Calculated mean nearest-neighbour distance and density for crystals that contain mercury

For 11 crystals that contain mercury, I calculated mean nearest-neighbour distance and density with PBE in ABINIT, and the table collects them. Keep in mind that the mean atomic mass is simply worked out from the formula.

```
crystal	structure	mean nearest-neighbour distance (Å)	density (g/cm³)	mean atomic mass (u)
HgSiPN	P3m1	2.0022	6.4	68.4
HgO	zinc blende	2.2947	9.7	108.3
Rb2HgF4	I4/mmm	2.4261	4.8	63.9
Zn2Cd3HgS6	P3m1	2.4643	4.9	71.7
ZnHgTeSe	R3m	2.6441	6.5	118.1
Hg4Se3S	P-43m	2.6480	7.5	133.9
Zn3HgTe4	P-43m	2.7101	6.0	113.4
HgZnTe2	P3m1	2.7392	6.5	130.3
Hg2TeSe	R3m	2.7533	7.5	151.9
MgHg2Te3	Imm2	2.8415	6.2	134.7
CsHgBr3	cubic perovskite	3.0730	5.2	114.6
```

- CsHgBr3 has the largest mean nearest-neighbour distance here (3.0730 Å), and HgSiPN the smallest (2.0022 Å).
- Crystals with a larger mean nearest-neighbour distance mostly have a higher mean atomic mass as well, though not in every case.
- Not every crystal follows the trend. For CsHgBr3 the mean nearest-neighbour distance is 3.0730 Å, larger than the 2.6480 Å of Hg4Se3S, and still its mean atomic mass (114.6 u) is lower than that of Hg4Se3S (133.9 u).
- Zn3HgTe4 and ZnHgTeSe break the pattern as well. The mean nearest-neighbour distance of Zn3HgTe4 is larger, at 2.7101 Å compared with 2.6441 Å, but its mean atomic mass (113.4 u) is lower than that of ZnHgTeSe (118.1 u).